### Band gaps of crystals of 5 elements

The calculations cover 11 crystals of 5 elements. They were run with HSE06 in VASP. The table collects the resulting band gaps. Before these calculations, all structures had been relaxed with r2SCAN+D3(BJ). Unlike the other columns, the mean atomic mass is not computed. It is taken from the formula.

| crystal | mean atomic mass (u) | band gap (eV) |
|---|---|---|
| CuSnH12N2O6 (P-1) | 14 | 4.015 |
| CuGeH12N2O6 (P-1) | 12 | 3.939 |
| CuSiH12N2O6 (P-1) | 10 | 3.852 |
| CuPbH12N2O6 (P-1) | 18 | 3.016 |
| CuH4C5SN3 (P2_1) | 14 | 2.532 |
| Sc2SbAsTe2Se4 (Pm) | 86 | 0.812 |
| GaSb3Te2Se2S2 (Cm) | 91 | 0.810 |
| GaSb3Te2SeS3 (Cm) | 87 | 0.798 |
| GaSb3Te2Se3S (Cm) | 96 | 0.761 |
| HfTiTeSe2S (P3m1) | 91 | 0.000 |
| Nb2W2TeSe4S3 (Cm) | 91 | 0.000 |

In CuSiH12N2O6 3.852 eV, CuGeH12N2O6 3.939 eV, CuSnH12N2O6 4.015 eV, CuPbH12N2O6 3.016 eV, one element moves down its group. The band gap rises at some steps and falls at others. A larger band gap usually means a lower mean atomic mass in this table. The link is a tendency, not an exact one. Compare CuSnH12N2O6 with CuSiH12N2O6. The band gap of CuSnH12N2O6 is larger, 4.015 eV against 3.852 eV. But the mean atomic mass of CuSnH12N2O6 is higher, 14 u against 10 u.